## Mean nearest-neighbour distance and surface energy, films that contain oxygen

The table lists mean nearest-neighbour distance and surface energy for 13 films that contain oxygen. All values are calculated with SevenNet-l3i5 in SevenNet.

<table>
<tr><th>crystal</th><th>crystal structure</th><th>film</th><th>mean nearest-neighbour distance (Å)</th><th>surface energy (J/m²)</th></tr>
<tr><td>MgBe3O4(11-20)</td><td>P3m1</td><td>4.3 Å</td><td>1.626</td><td>0.829</td></tr>
<tr><td>SiGeN2O(100)</td><td>P2_1</td><td>4.8 Å</td><td>1.664</td><td>1.646</td></tr>
<tr><td>HfSiO4(100)</td><td>P4/nbm</td><td>5.0 Å</td><td>1.751</td><td>0.616</td></tr>
<tr><td>TiSiO4(100)</td><td>Cmmm</td><td>9.4 Å</td><td>1.794</td><td>0.739</td></tr>
<tr><td>SiGeO4(001)</td><td>P-42_1m</td><td>16.7 Å</td><td>1.810</td><td>2.262</td></tr>
<tr><td>ZnGeO3(10-11)</td><td>R-3</td><td>8.2 Å</td><td>1.841</td><td>1.132</td></tr>
<tr><td>TiZnO3(10-11)</td><td>R-3</td><td>8.4 Å</td><td>1.872</td><td>0.910</td></tr>
<tr><td>RuWO4(100)</td><td>Cmmm</td><td>10.2 Å</td><td>1.955</td><td>1.248</td></tr>
<tr><td>YTaO4(010)</td><td>P2/c</td><td>5.4 Å</td><td>1.958</td><td>0.536</td></tr>
<tr><td>Hf2N2O(001)</td><td>C2/c</td><td>9.6 Å</td><td>2.039</td><td>1.378</td></tr>
<tr><td>ZrO2(100)</td><td>Pca2_1</td><td>10.6 Å</td><td>2.040</td><td>1.069</td></tr>
<tr><td>Na2HfZnO4(010)</td><td>C2/m</td><td>6.3 Å</td><td>2.083</td><td>1.168</td></tr>
<tr><td>Zr2CO(110)</td><td>P4/mmm</td><td>9.2 Å</td><td>2.268</td><td>1.159</td></tr>
</table>

Mean nearest-neighbour distance is largest for Zr2CO(110) (2.268 Å) and smallest for MgBe3O4(11-20) (1.626 Å). Mean nearest-neighbour distance shows no clear dependence on surface energy among these crystals.